### Calculated effective hole mass, band gap and formation energy of crystals that contain fluorine

Below are calculated values for 8 crystals that contain fluorine. The table gives the effective hole mass, band gap and formation energy, computed with PBEsol in GPAW.

```
crystal,hole mass (mₑ),band gap (eV),formation energy (eV/atom)
MnTl4SnF12 (R-3m),2.47,2.2,-2.1635
BaF2 (Pnma),2.22,7.0,-3.8369
Ge3SnF8 (C2),1.89,3.6,-2.1190
KNaNiF4 (I4mm),1.24,0.5,-2.2454
CsRbMnHgF6 (F-43m),0.53,1.4,-2.3254
Mg2ScSe3F (P-6m2),0.50,1.5,-1.8022
SrCdBiF (P4/nmm),0.35,0.4,-1.6931
Tl2SnPbF6 (P4/mmm),0.24,0.7,-1.9300
```

In general, a larger band gap goes with a larger effective hole mass. Mg2ScSe3F and KNaNiF4 go against this. Mg2ScSe3F has a larger band gap (1.5 eV against 0.5 eV), yet its effective hole mass is smaller (0.50 mₑ against 1.24 mₑ). The band gap ranges from 0.4 eV for SrCdBiF to 7.0 eV for BaF2. The calculations give no answer on whether all these crystals can be made. Some of them are only hypothetical.